## Computed mean nearest-neighbour distance and work function across films that contain selenium

This entry collects 14 films that contain selenium. For each one, the mean nearest-neighbour distance and work function were calculated with PBEsol, and the runs were done in VASP.

| crystal | crystal structure | film | mean nearest-neighbour distance (Å) | work function (eV) |
|---|---|---|---|---|
| SnPb2TeSe2(010) | Immm | 19.6 Å | 2.968 | 4.020 |
| SnSe(110) | rock salt | 14.9 Å | 2.865 | 4.143 |
| ZrSiSe(100) | P4/nmm | 9.0 Å | 2.639 | 4.543 |
| Cr3Te2Se(11-20) | P-6m2 | 5.7 Å | 2.621 | 4.250 |
| PdSbSe(001) | P2_13 | 9.5 Å | 2.561 | 4.748 |
| AgSe(110) | zinc blende | 12.4 Å | 2.510 | 5.867 |
| Pt2Te2SeS(11-20) | P3m1 | 7.8 Å | 2.468 | 5.055 |
| VSbSe4(110) | Imma | 10.3 Å | 2.451 | 5.231 |
| KNi2Se2(100) | I4/mmm | 3.9 Å | 2.442 | 4.420 |
| NiSe(10-10) | NiAs type | 9.5 Å | 2.427 | 5.077 |
| CuSe2(100) | Pnnm | 12.4 Å | 2.385 | 5.013 |
| Co3Se4(001) | C2/m | 15.8 Å | 2.299 | 5.069 |
| MgGeSeO2(100) | – | 11 Å, Se at the surface | 1.976 | 4.376 |
| Si4SeO7(110) | – | 12 Å, Se at the surface | 1.815 | 3.392 |

There is no clear trend linking the work function to the mean nearest-neighbour distance in this set. The largest work function in the table belongs to AgSe(110), at 5.867 eV. At the other end, Si4SeO7(110) has the smallest work function, at 3.392 eV.